The table gives the density of states near the Fermi level, lattice parameter a and Fermi velocity calculated for 8 crystals of space group P4/mmm that contain carbon. The calculations were performed with VASP at the LAK level.

\begin{tabular}{lrrr}
\hline
crystal & DOS within 0.2 eV of the Fermi level (states/eV per atom) & a (Å) & mean Fermi velocity (×10⁵ m/s) \\
\hline
TiVCN & 0.54 & 2.980 & 4.70 \\
Ti2CN & 0.31 & 3.051 & 6.23 \\
TiNbCN & 0.39 & 3.129 & 7.15 \\
HfTiCN & 0.27 & 3.147 & 7.20 \\
TiTaC2 & 0.28 & 3.136 & 7.54 \\
ZrTaC2 & 0.26 & 3.262 & 8.31 \\
HfTaC2 & 0.24 & 3.233 & 8.92 \\
TaNbC2 & 0.32 & 3.184 & 9.08 \\
\hline
\end{tabular}

On the whole, crystals with a larger lattice parameter a are found to have a higher Fermi velocity. This tendency does not hold for ZrTaC2 and TaNbC2. Although ZrTaC2 has the larger lattice parameter a of the two (3.262 Å against 3.184 Å), its Fermi velocity, 8.31 ×10⁵ m/s, is lower than that of TaNbC2, 9.08 ×10⁵ m/s. The mean lattice parameter a amounts to 3.089 Å for the 5 crystals that contain titanium and to 3.226 Å for the others.